Computed substitution energy, change in volume per atom and distance to the site's neighbours across bromine-doped crystals

Each row below is one of 10 bromine-doped crystals, with its substitution energy, change in volume per atom and distance to the site's neighbours as calculated by VASP using r2SCAN.

```
crystal	crystal structure	defect	substitution energy (eV)	change in volume (%)	mean distance to neighbours (Å)
Ge4Te3Se	Pm	Br-doped, cell of 32 atoms	0.717	0.8	2.99
SrCl2	fluorite	Br-doped, cell of 24 atoms	0.535	1.2	3.09
Hg2SeS	P3m1	Br-doped, cell of 36 atoms	-0.254	1.5	2.99
ScS	rock salt	Br-doped, cell of 32 atoms	2.236	1.5	2.84
Cd3SeS2	P3m1	Br-doped, cell of 36 atoms	0.772	1.7	2.89
HfSnS4	Imma	Br-doped, cell of 24 atoms	-0.464	2.5	2.88
Cr2S3	R-3	Br-doped, cell of 30 atoms	0.384	2.6	2.66
Mg2Hg2SeS3	Fmm2	Br-doped, cell of 32 atoms	0.460	2.7	2.91
AlN	wurtzite	Br-doped, cell of 72 atoms	10.016	2.8	2.45
CdZnS2	P3m1	Br-doped, cell of 36 atoms	1.560	3.1	2.80
```

On the whole, change in volume per atom and distance to the site's neighbours move in opposite directions here: a larger change in volume per atom usually comes with a smaller distance to the site's neighbours. The trend does not hold for Br-doped Mg2Hg2SeS3 and Br-doped ScS. Br-doped Mg2Hg2SeS3 has a larger change in volume per atom than Br-doped ScS (2.7 % and 1.5 %). Its distance to the site's neighbours of 2.91 Å is still larger than the 2.84 Å of Br-doped ScS. Of all entries, Br-doped Ge4Te3Se has the smallest change in volume per atom and Br-doped CdZnS2 the largest, at 0.8 % and 3.1 % respectively.